For 12 crystals with the Heusler structure, the table gives the density of states near the Fermi level and Fermi velocity as we calculate them with LDA (VWN), using FLEUR. We relax the crystal structures with PBEsol before these calculations. The formula alone gives the mean atomic mass, so this column is not a calculated result.

| crystal | DOS within 0.2 eV of the Fermi level (states/eV per atom) | mean atomic mass (u) | mean Fermi velocity (×10⁵ m/s) |
|---|---|---|---|
| LiAlAu2 | 0.2 | 106.97 | 12.867 |
| MgCdAg2 | 0.3 | 88.11 | 13.766 |
| LiIn2Pd | 0.3 | 85.75 | 10.443 |
| LiAl2Rh | 0.4 | 40.95 | 8.138 |
| LiIn2Rh | 0.4 | 84.87 | 9.051 |
| LiGa2Rh | 0.4 | 62.32 | 8.111 |
| Ti2PtMo | 0.4 | 96.69 | 3.600 |
| ScGaPd2 | 0.5 | 81.88 | 6.207 |
| LiPt2Ge | 0.6 | 117.43 | 5.598 |
| TiNi2Sb | 0.6 | 71.75 | 3.903 |
| MgSc2Tl | 1.0 | 79.65 | 1.908 |
| Eu2AuGe | 2.9 | 143.38 | 0.932 |

MgCdAg2 has the highest Fermi velocity in the table, 13.766 ×10⁵ m/s, and Eu2AuGe has the lowest Fermi velocity, 0.932 ×10⁵ m/s. In most cases, a higher density of states near the Fermi level goes with a lower Fermi velocity. ScGaPd2 and Ti2PtMo go against this tendency: ScGaPd2 has the higher density of states near the Fermi level (0.5 states/eV per atom against 0.4 states/eV per atom), yet its Fermi velocity is higher, 6.207 ×10⁵ m/s against 3.600 ×10⁵ m/s. The Fermi velocity goes up at some steps and down at others in the series LiAl2Rh 8.138 ×10⁵ m/s, LiGa2Rh 8.111 ×10⁵ m/s, LiIn2Rh 9.051 ×10⁵ m/s.